Below are the density and mean nearest-neighbour distance of 6 crystals of space group Cmm2 that contain molybdenum, obtained from SevenNet-l3i5 calculations in SevenNet. The mean atomic mass is not a calculated result but follows directly from the chemical formula.

| crystal | density (g/cm³) | mean nearest-neighbour distance (Å) | mean atomic mass (u) |
|---|---|---|---|
| WMoO6 | 5.35 | 1.8219 | 47 |
| Ta2MoO8 | 6.19 | 1.8914 | 53 |
| TaWMo2Si8 | 7.77 | 2.6263 | 65 |
| Nb2WMo3 | 10.95 | 2.7504 | 110 |
| TiTaWMo | 12.77 | 2.6644 | 127 |
| Ta2NbWMo2 | 13.50 | 2.7710 | 138 |

Crystals with a larger mean nearest-neighbour distance tend to have a higher density as well. One departure from this trend concerns Nb2WMo3 and TiTaWMo. Although the mean nearest-neighbour distance of Nb2WMo3 is larger (2.7504 Å versus 2.6644 Å), its density is lower (10.95 g/cm³ versus 12.77 g/cm³). Ta2NbWMo2 has the largest mean nearest-neighbour distance in the table, at 2.7710 Å, and WMoO6 the smallest, at 1.8219 Å.